Computed transverse speed of sound, formation energy and Young's modulus for crystals that contain titanium

Listed below are 12 crystals that contain titanium together with their transverse speed of sound, formation energy and Young's modulus. These values were obtained from PET-OMat-S calculations in UPET. The mean atomic mass is included for reference. It is determined by the formula, not by the calculations.

| crystal | structure | mean atomic mass (u) | transverse speed of sound (km/s) | formation energy (eV/atom) | Young's modulus (GPa) |
|---|---|---|---|---|---|
| HfTi3N2 | Amm2 | 58 | 3.9 | −1.324 | 274.8 |
| TiNbAl3PtRu4 | Amm2 | 82 | 3.2 | −0.688 | 248.5 |
| TiNbMoC2 | R3m | 52 | 4.0 | −0.529 | 292.1 |
| TiVSi4 | P2/c | 35 | 5.2 | −0.516 | 282.4 |
| ZrTiNi8As4 | Cmmm | 65 | 2.7 | −0.483 | 161.5 |
| TiCrAlC | P6_3mc | 35 | 4.8 | −0.479 | 259.1 |
| TiAlNi6 | Pmm2 | 53 | 2.9 | −0.407 | 176.2 |
| Ti2GaFe3 | P6_3/mmc | 55 | 3.1 | −0.355 | 180.5 |
| Zr3TiRe8 | P3m1 | 151 | 2.1 | −0.340 | 172.3 |
| TiAl2Cu | Imm2 | 41 | 3.3 | −0.195 | 128.8 |
| TiCo5 | R32 | 57 | 2.9 | −0.111 | 187.1 |
| TiTaW2 | Cmm2 | 149 | 1.9 | −0.007 | 153.7 |

As a rule, though not without exceptions, the crystals with the higher Young's modulus are also those with the higher transverse speed of sound. This does not hold for TiAlNi6 and TiAl2Cu. The Young's modulus is 176.2 GPa for TiAlNi6 and 128.8 GPa for TiAl2Cu, whereas the transverse speed of sound is 2.9 km/s for TiAlNi6 and 3.3 km/s for TiAl2Cu, so that the transverse speed of sound of TiAlNi6 is lower. At 292.1 GPa, the Young's modulus of TiNbMoC2 is the highest in this set. That of TiAl2Cu, at 128.8 GPa, is the lowest.